### Table of mean nearest-neighbour distance and density for crystals of space group C222

For 11 crystals of space group C222, the mean nearest-neighbour distance and density were calculated with PBEsol using VASP. The values are given below. The column with the mean atomic mass is derived from the formula, not from the calculated results.

```
crystal	mean atomic mass (u)	mean nearest-neighbour distance (Å)	density (g/cm³)
Zr2TiO6	36.3	1.8733	2.6
Al2GaN3	27.6	1.9028	4.3
Al5InP6	36.3	2.3819	2.8
Al2Ga4As5P	61.5	2.4192	4.6
Al6SbAs4P	51.2	2.4457	3.6
TiAl8Cu3	37.9	2.5541	4.1
Ta3Si4As2	89.4	2.5654	10.0
AlIn5Sb2As4	95.4	2.6111	5.4
AlIn2Sb3	103.7	2.7285	5.3
Sc2NbVGa4Sb4	83.3	2.7477	7.3
AuPdBi4Sb4	162.6	2.8528	10.1
```

In terms of density, AuPdBi4Sb4 comes out on top with 10.1 g/cm³, and Zr2TiO6 at the bottom with 2.6 g/cm³. Where a crystal has a larger mean nearest-neighbour distance than another, its density is in most cases higher as well.

A counterexample is given by Al6SbAs4P and Al2GaN3. Although Al6SbAs4P has the larger mean nearest-neighbour distance (2.4457 Å against 1.9028 Å), a lower density is obtained for it (3.6 g/cm³ against 4.3 g/cm³). The density of TiAl8Cu3 (4.1 g/cm³) and that of Ta3Si4As2 (10.0 g/cm³) differ clearly, even though their mean nearest-neighbour distance is almost the same (2.5541 Å and 2.5654 Å). Averaged over the 7 crystals that contain aluminium, the density comes to 4.3 g/cm³, while the other crystals give a mean of 7.5 g/cm³.